# Band gaps in a set of crystals of space group Pm that contain bromine

Below are the band gaps of 9 crystals of space group Pm that contain bromine. They were calculated with LDA. The program was GPAW 26.7.0. Before these calculations, the structures were relaxed with another method. That method was PBE+D3(BJ). The formula of each crystal gives its mean atomic mass. No calculation is involved in that value.

\begin{tabular}{lrr}
\hline
crystal & band gap (eV) & mean atomic mass (u) \\
\hline
NbAlBr2N2 & 0.908 & 51.28 \\
ScNbP2Br2 & 0.578 & 59.94 \\
NaSbBr2Cl2 & 1.686 & 62.58 \\
ScVAs2Br2 & 0.547 & 67.59 \\
NbInP2Br2 & 0.000 & 71.58 \\
Sb4S4I3Br & 1.336 & 89.66 \\
Zr2I3Br3 & 0.000 & 100.36 \\
TaPtAs2Br2 & 0.000 & 114.28 \\
Hf2I3Br3 & 0.000 & 122.17 \\
\hline
\end{tabular}

In most cases, the crystal with the higher mean atomic mass has the smaller band gap. NaSbBr2Cl2 and NbAlBr2N2 form an exception. NaSbBr2Cl2 has the higher mean atomic mass of the two, with 62.58 u against 51.28 u. Its band gap, however, is larger, with 1.686 eV against 0.908 eV.

One should expect LDA to give band gaps somewhat below the measured values.